The following 16 crystals of space group R3m are shown with mean nearest-neighbour distances. The calculations used PET-OMat-S and were run in UPET. The mean atomic mass is fixed by the formula. It is not an output of the calculations.

\begin{tabular}{lrr}
\hline
crystal & mean nearest-neighbour distance (Å) & mean atomic mass (u) \\
\hline
Sc2SeC & 2.255 & 45 \\
SnPbTeSe & 3.094 & 133 \\
SiGeSn3 & 2.632 & 91 \\
BiP & 2.763 & 120 \\
CuGeTeS & 2.621 & 74 \\
ZrCrCN & 2.167 & 42 \\
BeGeP2 & 2.216 & 36 \\
Ta3NbCo8 & 2.505 & 92 \\
Co3Sn2TeSe & 2.450 & 89 \\
AuSnTeSe & 2.888 & 131 \\
Si5Ge2C3 & 2.088 & 32 \\
Hg2AsCl & 2.667 & 128 \\
Sc2In2BN5 & 2.186 & 40 \\
AlBSbN & 1.854 & 43 \\
HfTiCo2Sb2 & 2.554 & 98 \\
ZrHf2GeO8 & 2.138 & 54 \\
\hline
\end{tabular}

Most pairs of crystals follow one pattern. The one with the higher mean atomic mass also has the larger mean nearest-neighbour distance. This does not hold for AlBSbN and BeGeP2. AlBSbN has the higher mean atomic mass of the two, 43 u against 36 u. Its mean nearest-neighbour distance of 1.854 Å is smaller than the 2.216 Å of BeGeP2. The mean nearest-neighbour distance ranges from 1.854 Å for AlBSbN to 3.094 Å for SnPbTeSe.